Calculated density of states near the Fermi level and work function of 16 films with (001) faces are collected in the table. All values were obtained with HSE06 in the unnamed code. The geometries entering these calculations had been relaxed with PBEsol.

<table>
<tr><th>crystal</th><th>crystal structure</th><th>film</th><th>DOS within 0.2 eV of the Fermi level (states/eV per atom)</th><th>work function (eV)</th></tr>
<tr><td>Y5AuTe4(001)</td><td>–</td><td>9 Å, Y at the surface</td><td>0.58</td><td>3.079</td></tr>
<tr><td>Y5Sc10Au3Te12(001)</td><td>–</td><td>9 Å, Sc at the surface</td><td>0.48</td><td>3.197</td></tr>
<tr><td>NbWMo(001)</td><td>–</td><td>10 Å, Mo at the surface</td><td>1.19</td><td>3.662</td></tr>
<tr><td>TiCu6Sn(001)</td><td>–</td><td>10 Å, Ti at the surface</td><td>0.49</td><td>3.729</td></tr>
<tr><td>Nb2W(001)</td><td>–</td><td>10 Å, Nb at the surface</td><td>0.83</td><td>3.933</td></tr>
<tr><td>TaNbW(001)</td><td>–</td><td>10 Å, Ta at the surface</td><td>0.54</td><td>4.093</td></tr>
<tr><td>V8Ag5Pd5(001)</td><td>–</td><td>7 Å, Ag at the surface</td><td>0.43</td><td>4.176</td></tr>
<tr><td>V4Pd5(001)</td><td>–</td><td>7 Å, Pd at the surface</td><td>0.54</td><td>4.249</td></tr>
<tr><td>Cu3Sn(001)</td><td>–</td><td>10 Å, Sn at the surface</td><td>0.28</td><td>4.374</td></tr>
<tr><td>InAu3BiSb(001)</td><td>P2_1/m</td><td>8.8 Å</td><td>0.34</td><td>4.376</td></tr>
<tr><td>Sn4S5(001)</td><td>I4/m</td><td>5.5 Å</td><td>0.31</td><td>4.725</td></tr>
<tr><td>NbWSi(001)</td><td>–</td><td>10 Å, Si at the surface</td><td>0.52</td><td>4.732</td></tr>
<tr><td>AlPd8(001)</td><td>–</td><td>8 Å, Al at the surface</td><td>0.69</td><td>4.968</td></tr>
<tr><td>AlInPd16(001)</td><td>–</td><td>8 Å, In at the surface</td><td>0.65</td><td>4.985</td></tr>
<tr><td>AlGaPd16(001)</td><td>–</td><td>8 Å, Ga at the surface</td><td>0.71</td><td>5.014</td></tr>
<tr><td>AlPd16Si(001)</td><td>–</td><td>8 Å, Si at the surface</td><td>0.62</td><td>5.018</td></tr>
</table>

Across these crystals, the density of states near the Fermi level does not follow the work function in any clear way.